**Table of density of states near the Fermi level, volume per atom, density and formation energy for crystals of space group P3m1**

For 16 crystals of space group P3m1, PBE calculations in GPAW 26.7.0 yield the density of states near the Fermi level, volume per atom, density and formation energy shown in the table.

| crystal | DOS within 0.2 eV of the Fermi level (states/eV per atom) | volume per atom (Å³) | density (g/cm³) | formation energy (eV/atom) |
|---|---|---|---|---|
| Pt2Ir2SiGe | 0.51 | 15.632 | 15.497 | -0.30 |
| Au3PdSn | 0.42 | 20.332 | 13.329 | -0.12 |
| TaC | 0.46 | 14.063 | 11.392 | -0.09 |
| AlCuPt | 0.44 | 14.439 | 10.948 | -0.35 |
| HfNbCN | 0.18 | 11.531 | 10.708 | -1.06 |
| CuAuSnBi | 0.43 | 22.941 | 10.644 | -0.05 |
| InAgAuPd | 0.31 | 21.301 | 10.253 | -0.12 |
| ZrHfNbN3 | 0.37 | 11.502 | 9.736 | -1.49 |
| PdPtAsI | 0.63 | 21.779 | 9.594 | -0.08 |
| ZrHfTiN3 | 0.35 | 11.181 | 8.901 | -1.69 |
| CoNiCu2 | 0.95 | 11.469 | 8.858 | 0.06 |
| In3NiCu | 0.26 | 18.909 | 8.197 | -0.08 |
| InCuSn | 0.35 | 21.911 | 7.505 | 0.09 |
| Al2GePbC | 0.24 | 19.287 | 5.955 | 0.17 |
| AuSn2SbS5 | 0.49 | 24.499 | 5.396 | -0.17 |
| TiCrN2 | 0.66 | 11.501 | 4.616 | -0.82 |

Across the table, the volume per atom and the density of states near the Fermi level vary without a clear connection. Similar volumes per atom, 11.531 Å³ for HfNbCN and 11.469 Å³ for CoNiCu2, go with distinct densities of states near the Fermi level, 0.18 states/eV per atom and 0.95 states/eV per atom. Calculations of this kind do not show whether all of these crystals can be made, and some of them exist only on paper.